The values in this table are distance to the site's neighbours, change in volume per atom and substitution energy for 12 silicon-doped crystals that contain arsenic, calculated in MACE at the MACE-MPA-0+D3(BJ) level.

| crystal | crystal structure | defect | mean distance to neighbours (Å) | change in volume (%) | substitution energy (eV) |
|---|---|---|---|---|---|
| Ga6AsN5 | P31m | Si-doped, cell of 36 atoms | 1.810 | -0.9 | -0.9 |
| Ga4SbAsP2 | P3m1 | Si-doped, cell of 32 atoms | 2.360 | -2.1 | 0.1 |
| Sb3AsTe2Se3S | Cm | Si-doped, cell of 30 atoms | 2.804 | -1.9 | 0.5 |
| Sb2AsS2 | C2/m | Si-doped, cell of 30 atoms | 2.582 | -0.4 | 0.5 |
| Al3Ga3Sb4As2 | Cm | Si-doped, cell of 24 atoms | 2.407 | -2.1 | 0.7 |
| Al3SbAs2 | P3m1 | Si-doped, cell of 24 atoms | 2.414 | -1.7 | 0.7 |
| Al4GaSb2As3 | Imm2 | Si-doped, cell of 30 atoms | 2.462 | -0.8 | 1.1 |
| AlGaIn2As4 | R3m | Si-doped, cell of 32 atoms | 2.443 | -0.6 | 1.1 |
| GaInAs2 | P3m1 | Si-doped, cell of 36 atoms | 2.475 | -0.3 | 1.1 |
| GaIn5As2N4 | P31m | Si-doped, cell of 36 atoms | 2.469 | -0.6 | 1.2 |
| AlGa4InAs2P4 | Cm | Si-doped, cell of 36 atoms | 2.387 | 0.6 | 1.3 |
| Al3AsPN | P3m1 | Si-doped, cell of 24 atoms | 2.381 | 0.3 | 2.5 |

On the whole, the change in volume per atom rises along with the substitution energy: where the substitution energy is higher, the change in volume per atom is usually larger too. The trend does not hold everywhere. Si-doped Al3Ga3Sb4As2 has a higher substitution energy than Si-doped Ga6AsN5 (0.7 eV vs. -0.9 eV), and still its change in volume per atom (-2.1 %) is smaller than that of Si-doped Ga6AsN5 (-0.9 %). If you take only the 6 crystals that contain antimony, their mean change in volume per atom is -1.5 %. For the others it is -0.2 %.